This entry collects calculated values of the shear modulus, entropy at 298 K and c-axis thermal expansion coefficient at 300 K for 11 crystals of space group P6_3/mmc. All calculations were carried out in VASP 6.6.1 at the PBEsol level.

| crystal | shear modulus (GPa) | entropy at 298 K (J/(K·mol of atoms)) | c-axis thermal expansion coefficient at 300 K (×10⁻⁶/K) |
|---|---|---|---|
| Rh | 153.9 | 31.41 | 8.34 |
| Si | 60.4 | 19.86 | 2.20 |
| SrAgP | 39.9 | 37.59 | 18.60 |
| KCuTe | 20.6 | 43.10 | 46.86 |
| TiN | 101.8 | 14.64 | 4.96 |
| AlAgO2 | 64.2 | 17.98 | 3.59 |
| C | 532.8 | 2.43 | 1.11 |
| BaO | 14.6 | 34.70 | 18.18 |
| GaCuO2 | 62.0 | 21.14 | 1.80 |
| RbAuTe | 14.6 | 52.76 | 54.23 |
| ScInO3 | 60.9 | 19.78 | 8.07 |

Taken as a whole, the data suggest that a higher shear modulus is usually accompanied by a lower entropy at 298 K. One departure from this pattern concerns Rh and ScInO3. The shear modulus of Rh is higher (153.9 GPa against 60.9 GPa), while its entropy at 298 K is higher (31.41 J/(K·mol of atoms) against 19.78 J/(K·mol of atoms)).